This entry holds the minimum direct gap and effective electron mass of 13 crystals of space group I-4m2, as calculated with LDA in SIESTA 5.4.2. Structural relaxation was done beforehand with PBEsol. The mean atomic mass needs no calculation, since it follows from the formula of each crystal.

| crystal | minimum direct gap (eV) | electron mass (mₑ) | mean atomic mass (u) |
|---|---|---|---|
| Al2InSb3 | 0.695 | 0.05 | 89.01 |
| Al3Ga2As4N | 0.392 | 0.05 | 53.41 |
| Al2InAs3 | 0.969 | 0.07 | 65.59 |
| Al3Ga2SbAs4 | 0.837 | 0.07 | 64.18 |
| Al2InAs2P | 1.205 | 0.11 | 58.27 |
| Al3Ga2As4P | 1.171 | 0.12 | 55.11 |
| Ga5SbP4 | 0.715 | 0.14 | 59.43 |
| Al2InN3 | 1.937 | 0.22 | 35.13 |
| Si4SnC5 | 1.164 | 0.29 | 29.11 |
| SnSiO4 | 2.529 | 0.32 | 35.13 |
| Mg4CdO5 | 1.836 | 0.33 | 28.96 |
| ScAl2N3 | 2.368 | 0.46 | 23.49 |
| ZrHfGe2O8 | 4.102 | 0.51 | 45.25 |

In most pairs of crystals, the one with the larger minimum direct gap also has the larger effective electron mass. Al2InAs3 and Ga5SbP4 go against this tendency. Al2InAs3 has the larger minimum direct gap (0.969 eV against 0.715 eV), yet its effective electron mass is smaller (0.07 mₑ against 0.14 mₑ). The 3 crystals that contain oxygen have a mean effective electron mass of 0.39 mₑ, the others one of 0.16 mₑ.